So we have 10 crystals of four elements. For each, the table shows the minimum direct gap, density and mean nearest-neighbour distance, calculated with PBE. The code was GPAW.

| crystal | structure | minimum direct gap (eV) | density (g/cm³) | mean nearest-neighbour distance (Å) |
|---|---|---|---|---|
| HgSnPb4S6 | P-3m1 | 0.39 | 7.2 | 2.931 |
| Na2CuBr2Cl | P3m1 | 1.38 | 3.6 | 2.781 |
| Zr2HfTiS8 | P-4m2 | 0.36 | 4.6 | 2.517 |
| MgAg2SnS4 | I-4 | 0.74 | 4.1 | 2.478 |
| ZrCuAgS3 | Cmcm | 0.54 | 5.3 | 2.454 |
| ZrHfN2F2 | P-4m2 | 3.59 | 8.0 | 2.242 |
| Ba2CaHf3O9 | Amm2 | 3.90 | 7.5 | 2.206 |
| BaHfAl2O6 | P4/mmm | 2.51 | 7.2 | 2.016 |
| ZrAl2PbO6 | R32 | 2.80 | 6.9 | 1.992 |
| Zr2SiPbO8 | I-4 | 2.14 | 6.7 | 1.911 |

The minimum direct gap runs from 0.36 eV for Zr2HfTiS8 up to 3.90 eV for Ba2CaHf3O9. Put the mean nearest-neighbour distance next to the minimum direct gap. Mostly, when one goes up, the other goes down. The trend isn't perfect. Compare ZrHfN2F2 with Zr2SiPbO8. Mean nearest-neighbour distance: 2.242 Å and 1.911 Å. Minimum direct gap: 3.59 eV and 2.14 eV. So ZrHfN2F2 has the larger mean nearest-neighbour distance, but its minimum direct gap is larger. With PBE, volumes are usually slightly too large. That makes the densities slightly too low.